Here we collect the electron affinity, ionisation energy and band gap of 7 films with (11-20) faces. Every value was calculated with PBE+D3, using CP2K. The structures used here come from an earlier relaxation with r2SCAN.

```
crystal          crystal structure             film  electron affinity (eV)  ionisation energy (eV)  band gap (eV)
AlSb(11-20)               wurtzite            4.4 Å                     3.8                    5.30          1.539
ZnHgTeSe(11-20)                R3m            8.6 Å                     4.3                    5.29          0.983
MgZnO2(11-20)                 R-3m            6.0 Å                     4.0                    4.95          0.905
Al2InSb3(11-20)               P3m1            8.9 Å                     4.0                    4.80          0.845
Si2GeSn(11-20)                 R3m  6.2 Å, H-capped                     3.2                    4.77          1.617
SrZn2N2(11-20)               P-3m1            7.1 Å                     3.0                    3.36          0.352
KHgAs(11-20)              P6_3/mmc            4.5 Å                     1.6                    2.66          1.023
```

If you sort the crystals by ionisation energy, the electron affinity generally climbs along with it, if not at every single step. Not every crystal fits, though. AlSb(11-20) has a higher ionisation energy than MgZnO2(11-20) (5.30 eV against 4.95 eV), yet a smaller electron affinity (3.8 eV against 4.0 eV). Of all the crystals in the table, AlSb(11-20) has the highest ionisation energy at 5.30 eV, while KHgAs(11-20) has the lowest ionisation energy at 2.66 eV.